For 10 scandium-doped crystals, substitution energy and density of states near the Fermi level were calculated with r2SCAN in VASP. The table sums up what came out.

| crystal | crystal structure | defect | substitution energy (eV) | DOS within 0.4 eV of the Fermi level (states/eV per atom) |
|---|---|---|---|---|
| Ti2NbSi2 | P4/mbm | Sc-doped, cell of 30 atoms | 0.5 | 0.52 |
| Zr2HfTiSi4 | Pm | Sc-doped, cell of 32 atoms | 0.3 | 0.33 |
| ZrB2 | P6/mmm | Sc-doped, cell of 54 atoms | 0.1 | 0.08 |
| ZrOs2 | P6_3/mmc | Sc-doped, cell of 36 atoms | 0.0 | 0.86 |
| NbN | WC type | Sc-doped, cell of 36 atoms | 0.0 | 0.27 |
| Ni | fcc | Sc-doped, cell of 27 atoms | -0.7 | 1.15 |
| NbW2 | cubic Laves | Sc-doped, cell of 24 atoms | -0.8 | 0.72 |
| MgZn2 | cubic Laves | Sc-doped, cell of 24 atoms | -0.9 | 0.29 |
| CrO2 | P4_2/mnm | Sc-doped, cell of 24 atoms | -2.1 | 0.31 |
| IrO2 | P4_2/mnm | Sc-doped, cell of 24 atoms | -6.7 | 0.47 |

Knowing the density of states near the Fermi level of a crystal here tells you little about its substitution energy. The highest substitution energy in the table belongs to Sc-doped Ti2NbSi2, at 0.5 eV, and the lowest to Sc-doped IrO2, at -6.7 eV.

We treat the defects as neutral and take the pure elements as the source and sink for exchanged atoms.